**Computed formation energy and net spin moment per atom of crystals of space group P2/m that contain selenium**

The table summarizes the formation energy and net spin moment per atom computed for 10 crystals of space group P2/m that contain selenium, using the PBE+D3(BJ) method as implemented in GPAW.

| crystal | formation energy (eV/atom) | net moment per atom (μB) |
|---|---|---|
| TiVSe2S2 | -1.046 | 0.1 |
| NbVSe4 | -0.755 | 0.2 |
| VAlSe4 | -0.599 | 0.1 |
| VSnSe2S2 | -0.551 | 0.1 |
| NbVSn2Se8 | -0.498 | 0.1 |
| Pt3ReSe2S6 | -0.350 | 0.1 |
| VSbTe2Se2 | -0.279 | 0.0 |
| VBiTe2Se2 | -0.266 | 0.0 |
| VAsTe2Se2 | -0.239 | 0.0 |
| VPTe2Se2 | -0.225 | 0.0 |

A broad inverse correlation between formation energy and net spin moment per atom is observed, with a higher formation energy mostly going together with a smaller net spin moment per atom. One counterexample is found in NbVSe4, whose formation energy is higher than that of TiVSe2S2 (-0.755 eV/atom against -1.046 eV/atom) while its net spin moment per atom is larger (0.2 μB against 0.1 μB). The formation energy neither rises nor falls consistently in the series VPTe2Se2 -0.225 eV/atom, VAsTe2Se2 -0.239 eV/atom, VSbTe2Se2 -0.279 eV/atom, VBiTe2Se2 -0.266 eV/atom, which differs only in one element taken from successive periods of the same group.